**Crystals that contain carbon, maximum atomic spin moments**

Values for maximum atomic spin moments of 7 crystals that contain carbon come from LDA calculations run in PySCF 2.15.1. The structures were relaxed with PBEsol beforehand. The mean atomic mass is not a computed result, it follows from the formula.

```
crystal	mean atomic mass (u)	max. spin moment of an atom (μB)
LaGdC12 (Fm-3m)	31	7.2
Mn3AlC (Pm-3m)	41	1.4
Mn3GaC (Pm-3m)	49	1.5
Mn3GeC (Pm-3m)	50	1.1
TiSiSnC (Pmm2)	52	0.7
GdC2 (I4/mmm)	60	7.1
ErRh3C (Pm-3m)	98	2.8
```

I see no consistent link between the maximum atomic spin moment and the mean atomic mass in these data.